# Band gaps of crystals of space group R3m

For 8 crystals of space group R3m, band gaps were calculated with WC in FLEUR, and the table gives the results. The structures used here had been relaxed with r2SCAN. The mean atomic mass is not a calculated result but follows from the formula.

```
crystal     mean atomic mass (u)  band gap (eV)
ScNbCS                      45.5          0.000
Ti3Mo2C2N3                  40.2          0.000
TaWSiC                     101.2          0.000
AgSbTeSe                   109.1          0.000
SnPbSeS                    109.2          0.187
ZnBiAsSe                   107.1          0.231
GeSnSeS                     75.6          0.293
ZrSiC2                      35.8          0.963
```

No clear link between band gap and mean atomic mass appears here.

WC usually gives band gaps below the measured values.